The table lists the change in volume per atom and maximum atomic spin moment of 16 point defects in crystals that contain aluminium, all calculated with HSE06 in the unnamed code.

\begin{tabular}{lrrrr}
\hline
crystal & crystal structure & defect & change in volume (\%) & max. spin moment of an atom (μB) \\
\hline
YAlO3 & Pnma & 4.17\% P & 4.47 & 0.4 \\
AlAgTe2 & I-42d & Bi-doped, cell of 32 atoms & 0.62 & 0.3 \\
Al2O3 & Pbcn & Hg-doped, cell of 40 atoms & 3.74 & 0.3 \\
TiAlCu2 & Heusler & 25\% V & 0.19 & 2.6 \\
SrAl4O7 & C2/c & Pb-doped, cell of 48 atoms & 2.82 & 0.3 \\
BaAl2O4 & P6\_322 & 8.33\% Pb & 2.45 & 0.2 \\
CaAl2O4 & P2\_1/m & Hg-doped, cell of 56 atoms & 3.22 & 0.3 \\
Nb4Al3 & P6/mmm & Cr-doped, cell of 28 atoms & -0.26 & 3.9 \\
Zn2AlCuTe4 & I-42m & Sn-doped, cell of 40 atoms & 1.72 & 0.1 \\
AlN & zinc blende & Ni-doped, cell of 54 atoms & 0.21 & 1.9 \\
AlNi3 & Cu3Au type & Fe-doped, cell of 32 atoms & 0.59 & 3.1 \\
Al4C3 & R-3m & Fe-doped, cell of 49 atoms & 0.16 & 3.6 \\
AlWO4 & C2/m & Br-doped, cell of 36 atoms & 6.08 & 0.2 \\
Zn3Al2Se6 & R3 & 16.7\% In & 4.25 & 0.2 \\
TaAlCo2 & Heusler & Sn-doped, cell of 32 atoms & 1.48 & 1.4 \\
AlGaPN & Pmn2\_1 & 12.5\% Mn & -0.40 & 3.7 \\
\hline
\end{tabular}

The table shows a tendency for the change in volume per atom to drop as the maximum atomic spin moment rises. An exception appears between YAlO3 with 4.17% P (maximum atomic spin moment 0.4 μB, change in volume per atom 4.47 %) and Sn-doped Zn2AlCuTe4 (maximum atomic spin moment 0.1 μB, change in volume per atom 1.72 %). The maximum atomic spin moment is larger for YAlO3 with 4.17% P, but its change in volume per atom is larger.